### Calculated minimum direct gap and volume per atom of crystals of space group I-4m2

Included here are 14 crystals of space group I-4m2, each with its minimum direct gap and volume per atom. The calculations were carried out in CP2K 2026.2 at the PBE level.

| crystal | minimum direct gap (eV) | volume per atom (Å³) |
|---|---|---|
| LaV2InO8 | 2.1 | 14.2 |
| Sc2GeTe2S2 | 0.6 | 24.9 |
| ScNbO4 | 2.2 | 13.5 |
| Ga2InP3 | 0.9 | 22.8 |
| AlGa2Sb3 | 0.2 | 30.3 |
| Si4PbC5 | 1.1 | 11.9 |
| AlB2P3 | 0.8 | 14.5 |
| NaLiPdH4 | 2.1 | 11.8 |
| Ga5SbAs2P2 | 0.2 | 23.9 |
| KNaPdH4 | 2.2 | 16.7 |
| YNbSiGeO8 | 2.9 | 11.8 |
| TiSnO4 | 2.6 | 13.2 |
| Si3GeSn2 | 0.2 | 26.0 |
| Y2TeSe2 | 0.7 | 34.4 |

- On the whole, volume per atom and minimum direct gap move in opposite directions: where the volume per atom is larger, the minimum direct gap tends to be smaller.
- KNaPdH4 and Si4PbC5 go against this tendency. The volume per atom of KNaPdH4 is larger (16.7 Å³ compared with 11.9 Å³), but its minimum direct gap, at 2.2 eV, is larger than the 1.1 eV of Si4PbC5.
- Y2TeSe2 is a further exception: its volume per atom of 34.4 Å³ is larger than the 23.9 Å³ of Ga5SbAs2P2, yet its minimum direct gap of 0.7 eV is larger than that of Ga5SbAs2P2 (0.2 eV).
- Splitting the table, the 4 crystals that contain oxygen average 13.2 Å³ in volume per atom, and the remainder 21.7 Å³.